Crystals of space group R-3m compared by mean nearest-neighbour distance and density

I calculated the mean nearest-neighbour distance and density for 12 crystals of space group R-3m with PET-MAD-S 1.6, using UPET, and put the results in the table below. The mean atomic mass isn't a calculated result. It follows directly from the formula.

| crystal | mean nearest-neighbour distance (Å) | mean atomic mass (u) | density (g/cm³) |
|---|---|---|---|
| GaInTe2 | 3.01 | 110 | 6.6 |
| Ca2PI | 2.99 | 60 | 3.3 |
| PbSnS2 | 2.94 | 98 | 6.3 |
| NaBiS2 | 2.86 | 74 | 5.1 |
| MgTe2 | 2.83 | 93 | 4.8 |
| BaSrCl2F2 | 2.80 | 56 | 3.6 |
| TaCu | 2.77 | 122 | 13.3 |
| BaCaCl2F2 | 2.74 | 48 | 3.3 |
| SrSi2 | 2.72 | 48 | 3.2 |
| MgPd | 2.69 | 65 | 6.7 |
| BaMgCl2F2 | 2.61 | 45 | 3.4 |
| Hf4WC5 | 2.27 | 96 | 13.3 |

Broadly, the crystals with a higher mean atomic mass are the ones with a higher density, though there are exceptions. A case that breaks the pattern is GaInTe2. Its mean atomic mass is higher than that of Hf4WC5 (110 u vs. 96 u), and still its density is lower, 6.6 g/cm³ against 13.3 g/cm³ for Hf4WC5. More room per atom is what makes GaInTe2 less dense than Hf4WC5: 27.729 Å³ versus 11.964 Å³. That outweighs the heavier atoms of GaInTe2, since density is just mean atomic mass over volume per atom. Averaged over the 3 crystals that contain barium, the density is 3.4 g/cm³, compared with 7.0 g/cm³ for the others. Down one group of the periodic table, BaMgCl2F2 3.4 g/cm³, BaCaCl2F2 3.3 g/cm³, BaSrCl2F2 3.6 g/cm³, the density neither rises nor falls consistently.